## Electron affinity and surface energy of films that contain silicon

We list below the electron affinity and surface energy of 10 films that contain silicon. None of these numbers is measured: all come from PBEsol calculations run in GPAW.

| crystal | crystal structure | film | electron affinity (eV) | surface energy (J/m²) |
|---|---|---|---|---|
| TiSiC2(11-20) | P6_3mc | 4.8 Å | 4.3 | 2.296 |
| MgSiN2(110) | I-42d | 4.9 Å | 3.0 | 2.199 |
| MgSiO3(001) | C2/m | 16.5 Å | 3.3 | 1.555 |
| Si2GeN4(001) | P2_1/m | 13.6 Å | 4.1 | 2.088 |
| Al2Si2O7(001) | C2/c | 4.4 Å | 2.5 | 1.535 |
| Mg2SiO4(010) | Pbam | 13.2 Å | 2.2 | 1.720 |
| SiO2(101) | rutile | 11.3 Å | 3.2 | 2.187 |
| CaMgSi(010) | Pnma | 11.0 Å | 3.3 | 1.091 |
| LaNbSi2O8(100) | I-4m2 | 10.3 Å | 4.4 | 0.437 |
| Si2C(110) | Imma | 5.1 Å | 4.2 | 1.270 |

In this table, the electron affinity and the surface energy show no clear relation to each other.